### Current results on volume per atom, formation energy and minimum direct gap for crystals of space group C2/m

The table below lists the volume per atom, formation energy and minimum direct gap I have calculated so far for 10 crystals of space group C2/m, using r2SCAN in GPAW 26.7.0. The column of mean atomic mass is derived from the formula of each crystal rather than calculated.

```
crystal    volume per atom (Å³)  formation energy (eV/atom)  mean atomic mass (u)  minimum direct gap (eV)
LiPSe2                   21.907                       -0.57                  49.0                    0.272
AlGaSe3                  22.429                       -0.78                  66.7                    0.778
NaSbS2                   23.398                       -0.80                  52.2                    0.553
HfTiPt2S8                20.608                       -0.98                  72.7                    0.886
Li2ScSbS4                19.260                       -1.40                  38.6                    1.599
Zr2HfTiS8                22.603                       -1.74                  55.4                    0.400
Hf3N4                    13.148                       -1.87                  84.5                    1.351
BaBiO3                   16.618                       -1.98                  78.9                    1.266
YScN2                    13.030                       -2.03                  40.5                    1.032
Ca2TaBiO6                13.953                       -2.72                  56.6                    2.828
```

The volume per atom ranges from 13.030 Å³ for YScN2 to 23.398 Å³ for NaSbS2. As far as I can see, the volume per atom tends to follow the formation energy: where the formation energy is higher, the volume per atom is usually larger too.

I note an exception in LiPSe2 compared with NaSbS2: its formation energy is higher (-0.57 eV/atom versus -0.80 eV/atom), while its volume per atom is smaller (21.907 Å³ versus 23.398 Å³). The mean volume per atom differs between the two groups, at 21.467 Å³ for the 4 crystals that contain sulfur and 16.848 Å³ for all others.